Each row is one of 9 point defects in crystals that contain barium. The columns give the distance to the site's neighbours, substitution energy and gap between filled and empty levels. These are calculated values (PBEsol, the unnamed code).

\begin{tabular}{lrrrrr}
\hline
crystal & crystal structure & defect & mean distance to neighbours (Å) & substitution energy (eV) & gap between filled and empty levels (eV) \\
\hline
BaScCuSe3 & Cmcm & Cl-doped, cell of 36 atoms & 2.75 & 0.2 & 0.000 \\
Ba2ZnAsN & P2\_1/m & In-doped, cell of 40 atoms & 2.09 & 0.8 & 0.000 \\
BaCuSi2P3 & P2\_1/m & La-doped, cell of 42 atoms & 3.22 & 0.5 & 0.000 \\
BaSi2 & Pnma & Pd-doped, cell of 24 atoms & 2.53 & 0.6 & 0.055 \\
Ba3HfTi2O9 & Cmm2 & P-doped, cell of 30 atoms & 2.49 & 8.0 & 0.114 \\
Ba3V2O8 & R-3m & Zr-doped, cell of 26 atoms & 1.95 & 2.1 & 0.315 \\
Ba3SrMo4O16 & P1 & F-doped, cell of 48 atoms & 2.04 & 0.5 & 0.389 \\
Ba3ZnN2O & P4/mmm & As-doped, cell of 28 atoms & 2.18 & 0.1 & 0.640 \\
BaMoO4 & I4\_1/a & W-doped, cell of 24 atoms & 1.79 & -0.6 & 4.092 \\
\hline
\end{tabular}

Compare the gap between filled and empty levels and distance to the site's neighbours columns. Mostly, where the gap between filled and empty levels is larger, the distance to the site's neighbours is smaller. Take Pd-doped BaSi2 and In-doped Ba2ZnAsN. The gap between filled and empty levels of Pd-doped BaSi2 is larger (0.055 eV vs. 0.000 eV), but its distance to the site's neighbours is larger (2.53 Å vs. 2.09 Å). This goes against the trend.

Each defect is neutral. Its energy counts atoms that are exchanged with the pure elements.